How crystals that contain titanium differ in volume per atom, density of states near the Fermi level and net spin moment per atom

Calculations with PBEsol in VASP 6.6.1 give the volume per atom, density of states near the Fermi level and net spin moment per atom of 15 crystals that contain titanium, collected in the table below. Unlike the other columns, the mean atomic mass needs no calculation, since the formula alone fixes it.

```
crystal      structure  mean atomic mass (u)  volume per atom (Å³)  DOS within 0.2 eV of the Fermi level (states/eV per atom)  net moment per atom (μB)
Ti3Ta2Co4Cu       P4mm                  80.5                 13.32                                                       1.14                     0.240
Ti2FeMo           P2/m                  61.9                 13.93                                                       1.09                     0.000
TiCuBi        P6_3/mmc                 106.8                 17.82                                                       0.96                     0.277
GdTiGe          I4/mmm                  92.6                 20.65                                                       0.88                     2.857
TiCu7            Fm-3m                  61.6                 12.06                                                       0.72                     0.083
Ti2FeNiO6           R3                  30.6                  9.99                                                       0.67                     0.600
Ti2MnFe         P4/mmm                  51.6                 12.55                                                       0.65                     0.133
Hf2Ti2N3           R3m                  70.7                 11.74                                                       0.62                     0.045
Ti3CrCN3            Pm                  31.2                  9.25                                                       0.59                     0.095
Sr2TiCrTe6       P-3m1                 104.1                 28.92                                                       0.58                     0.268
Ti3InO6             R3                  35.4                 10.98                                                       0.55                     0.276
TiCr2MoN4         P2/m                  38.0                  9.01                                                       0.52                     0.499
TiMnCo2        Heusler                  55.2                 11.88                                                       0.49                     1.219
Ti3CrC2N2         Cmmm                  31.0                  9.31                                                       0.25                     0.232
TiCu3O4           P2/m                  37.8                 11.30                                                       0.18                     0.116
```

Looking at net spin moment per atom alone, GdTiGe leads with 2.857 μB, and Ti2FeMo trails with 0.000 μB. Whatever connection there may be between net spin moment per atom and density of states near the Fermi level, it does not show up in these numbers.